Below are the net spin moment per atom and density of states near the Fermi level of 18 crystals that contain oxygen. All values were calculated with PBEsol in Quantum ESPRESSO.

```
crystal           structure  net moment per atom (μB)  DOS within 0.2 eV of the Fermi level (states/eV per atom)
ZrCuO3                  R-3                     0.000                                                      0.886
In2NiO4              I4/mmm                     0.066                                                      0.300
Sr2RhO4              I4/mmm                     0.135                                                      0.472
AlCoO3     cubic perovskite                     0.152                                                      0.699
La2VAlO6             P4/mmm                     0.172                                                      0.215
NiAuO2             P6_3/mmc                     0.173                                                      0.570
La2VCoO6             P4/mmm                     0.183                                                      0.497
SrTi3O6              P4/mmm                     0.184                                                      0.452
RuPbO3               I4/mcm                     0.256                                                      0.617
Sr2CrCoO6            P4/mmm                     0.320                                                      0.660
SrFeCO2              P4/mmm                     0.337                                                      0.347
SrRuO3                 Imma                     0.356                                                      0.478
Fe3SbO6                  R3                     0.391                                                      0.718
BaMn2SnO6            P4/mmm                     0.600                                                      0.220
YFeO3              P6_3/mmc                     0.830                                                      0.494
Cd4Fe4CO               Pmmm                     1.068                                                      0.859
Mn3Cd2O5             I4/mmm                     1.485                                                      0.188
Mn4Fe4CO               Pmmm                     1.873                                                      1.089
```

The values showed no evident connection between net spin moment per atom and density of states near the Fermi level. Across the table, the 3 crystals that contain carbon had a mean density of states near the Fermi level of 0.765 states/eV per atom, and the others one of 0.498 states/eV per atom.